The table below gives defect formation energy, outward shift of the neighbours and maximum shift of a host atom for 9 germanium vacancies, all calculated with PET-OMat-S using UPET 0.3.1.

| crystal | crystal structure | defect | defect formation energy (eV) | mean outward shift of neighbours (Å) | max. shift of a host atom (Å) |
|---|---|---|---|---|---|
| Zr3Ge3N8 | R3 | Ge vacancy, cell of 27 atoms | 6.21 | 0.5 | 0.97 |
| K2GeAs2 | Ibam | Ge vacancy, cell of 29 atoms | 2.98 | 0.2 | 0.35 |
| GeSb2Te3Se | – | Ge vacancy, sheet, cell of 27 atoms | 0.95 | 0.1 | 0.53 |
| Ge4SnTe4S | Cm | Ge vacancy (next to 3 Te), cell of 29 atoms | 0.14 | 0.1 | 0.58 |
| Ti4Si3Ge | Fmmm | Ge vacancy, cell of 31 atoms | 1.79 | 0.0 | 0.08 |
| Ru4Si3Ge | R3 | Ge vacancy, cell of 31 atoms | 2.23 | -0.1 | 0.13 |
| Ge7Sn | P3m1 | Ge vacancy (site 6 of 7), cell of 31 atoms | 2.40 | -0.2 | 0.44 |
| Si5Ge7 | P3m1 | Ge vacancy (site 4 of 7), cell of 47 atoms | 2.61 | -0.2 | 0.17 |
| SiGe | P2_1 | Ge vacancy (site 5 of 8), cell of 31 atoms | 2.75 | -0.3 | 0.48 |

Between defect formation energy and maximum shift of a host atom there is no clear pattern in this table. Defect formation energy ranges from 0.14 eV for the Ge vacancy in Ge4SnTe4S up to 6.21 eV for the Ge vacancy in Zr3Ge3N8.

The defects are neutral, and their energies are for atoms exchanged with the pure elements.